**A table of crystals that contain silver with their elastic constant C12 and elastic constant C13**

For 9 crystals that contain silver, the table gives the elastic constant C12 and elastic constant C13. These are calculated values, obtained with PBEsol in GPAW. We include the mean atomic mass for reference. It comes from the chemical formula, not from the calculations.

```
crystal              mean atomic mass (u)  C12 (GPa)  C13 (GPa)
InAg2Au (P-3m1)                       132         92       86.7
Ag2PbAsI (P3m1)                       125         33       29.6
In3AgAs2Te2 (P-4m2)                   107         30       42.5
AgRh3 (P4/mmm)                        104        110      167.6
AgCl (wurtzite)                        72         42       37.0
AlCu2Ag (P-3m1)                        65        107       89.8
AlCd2AgS4 (I-42m)                      61         60       59.8
ZnAgPS4 (I-4)                          47         23       37.2
Na7AgO4 (R-3m)                         28         30       25.5
```

Of all the crystals in the table, AgRh3 has the highest elastic constant C12, 110 GPa, and ZnAgPS4 the lowest, 23 GPa. As a rule of thumb, a higher elastic constant C12 goes with a higher elastic constant C13 in this table, with some exceptions. Ag2PbAsI and ZnAgPS4 go against this. Although Ag2PbAsI has the higher elastic constant C12 of the two (33 GPa and 23 GPa), its elastic constant C13 of 29.6 GPa is lower than the 37.2 GPa of ZnAgPS4.